## Computed surface energy and band gap of films that contain sodium

PBEsol calculations with GPAW were performed for 7 films that contain sodium, and the resulting surface energy and band gap are given in the table.

```
crystal	crystal structure	film	surface energy (J/m²)	band gap (eV)
NaMnSb(100)	P4/nmm	4.3 Å	0.6	0.0
NaYSO(11-20)	P3m1	4.2 Å	0.5	2.7
NaHO(010)	P2_1/m	8.4 Å	0.4	2.7
NaPb(110)	P4/mmm	11.9 Å	0.4	0.0
NaF(001)	rock salt	9.3 Å	0.3	5.8
Na5Br2Cl3(100)	C2/m	13.6 Å	0.2	4.4
Cs2NaBr3(11-20)	P-3m1	7.1 Å	0.2	3.7
```

Crystals with a higher surface energy tend to show a smaller band gap. One counterexample is found in NaYSO(11-20), whose surface energy is higher than that of NaPb(110) (0.5 J/m² against 0.4 J/m²) while its band gap is larger (2.7 eV against 0.0 eV).